**Computed elastic constant C11, Young's modulus and lattice parameter a of crystals with the rock-salt structure that contain sulfur**

I ran MACE-MPA-0 calculations in MACE for 11 crystals with the rock-salt structure that contain sulfur, and the table gives the elastic constant C11, Young's modulus and lattice parameter a that came out of them.

| crystal | C11 (GPa) | Young's modulus (GPa) | a (Å) |
|---|---|---|---|
| ScS | 263 | 155.8 | 5.204 |
| YS | 217 | 122.0 | 5.540 |
| GdS | 191 | 115.8 | 5.620 |
| ZrS | 288 | 109.8 | 5.236 |
| LaS | 188 | 101.6 | 5.878 |
| MnS | 106 | 82.2 | 5.117 |
| PbS | 113 | 64.8 | 6.019 |
| BaS | 90 | 64.3 | 6.463 |
| HgS | 92 | 55.3 | 5.593 |
| AsS | 180 | 54.2 | 5.352 |
| InS | 91 | 47.4 | 5.652 |

Of all the crystals here, ScS has the highest Young's modulus (155.8 GPa), while InS has the lowest (47.4 GPa). Crystals with a higher Young's modulus mostly have a higher elastic constant C11 as well. The tendency does not hold for YS and ZrS. The Young's modulus of YS is 122.0 GPa and that of ZrS is 109.8 GPa, but the elastic constant C11 of YS, 217 GPa, is lower than the 288 GPa of ZrS. For ScS 155.8 GPa, YS 122.0 GPa, LaS 101.6 GPa, where one element is replaced by the next heavier member of its group, the Young's modulus goes down every time.